### Computed values of mean nearest-neighbour distance and elastic constant C44 for crystals that contain mercury

The following values of mean nearest-neighbour distance and elastic constant C44 were computed for 6 crystals that contain mercury. All calculations were performed with PET-OMAD-S+D3(BJ) in UPET.

<table>
<tr><th>crystal</th><th>mean nearest-neighbour distance (Å)</th><th>C44 (GPa)</th></tr>
<tr><td>ZnHgSe2</td><td>2.4857</td><td>16.45</td></tr>
<tr><td>MgCdHgS3</td><td>2.4628</td><td>12.67</td></tr>
<tr><td>ZnCd2HgS4</td><td>2.4254</td><td>14.98</td></tr>
<tr><td>MgZnHgS3</td><td>2.3743</td><td>16.55</td></tr>
<tr><td>ZnHgS2</td><td>2.3492</td><td>18.78</td></tr>
<tr><td>MgBeHgS3</td><td>2.2549</td><td>17.74</td></tr>
</table>

On the whole, a higher elastic constant C44 is accompanied by a smaller mean nearest-neighbour distance, though some exceptions occur. Exceptions do occur. For ZnHgSe2, an elastic constant C44 of 16.45 GPa is found together with a mean nearest-neighbour distance of 2.4857 Å, and for MgCdHgS3, an elastic constant C44 of 12.67 GPa together with a mean nearest-neighbour distance of 2.4628 Å. Thus ZnHgSe2 has the higher elastic constant C44, but its mean nearest-neighbour distance is larger. The largest mean nearest-neighbour distance in the table is found for ZnHgSe2, at 2.4857 Å, and the smallest mean nearest-neighbour distance for MgBeHgS3, at 2.2549 Å.